# Minimum direct gap, mean nearest-neighbour distance and effective electron mass across crystals of space group Imm2

Below are 10 crystals of space group Imm2. For each one, the table gives minimum direct gap, mean nearest-neighbour distance and effective electron mass. The values come from r2SCAN calculations in VASP.

| crystal | minimum direct gap (eV) | mean nearest-neighbour distance (Å) | electron mass (mₑ) |
|---|---|---|---|
| AlGaIn3P5 | 1.56 | 2.4508 | 0.1 |
| Si11Ge3 | 0.67 | 2.3704 | 0.3 |
| Mg7SeS6 | 3.62 | 2.4551 | 0.3 |
| Cd3SeS2 | 1.30 | 2.5643 | 0.1 |
| Al2GaSb2As | 0.92 | 2.5358 | 0.2 |
| Al3Ga2Sb5 | 1.22 | 2.6641 | 0.2 |
| TiSi4C5 | 1.53 | 1.8969 | 0.4 |
| Zr2Si3O10 | 5.95 | 1.6889 | 0.9 |
| B3SbAsP | 0.68 | 2.0706 | 0.3 |
| Cd5Te2Se2S | 0.93 | 2.6755 | 0.1 |

- As a rule, a larger mean nearest-neighbour distance comes with a smaller effective electron mass. The rule is not strict.
- The tendency does not hold for Al3Ga2Sb5 and AlGaIn3P5. The mean nearest-neighbour distance is 2.6641 Å for Al3Ga2Sb5 and 2.4508 Å for AlGaIn3P5. The effective electron mass is 0.2 mₑ for Al3Ga2Sb5 and 0.1 mₑ for AlGaIn3P5, so larger for Al3Ga2Sb5.
- The mean nearest-neighbour distance ranges from 1.6889 Å for Zr2Si3O10 to 2.6755 Å for Cd5Te2Se2S.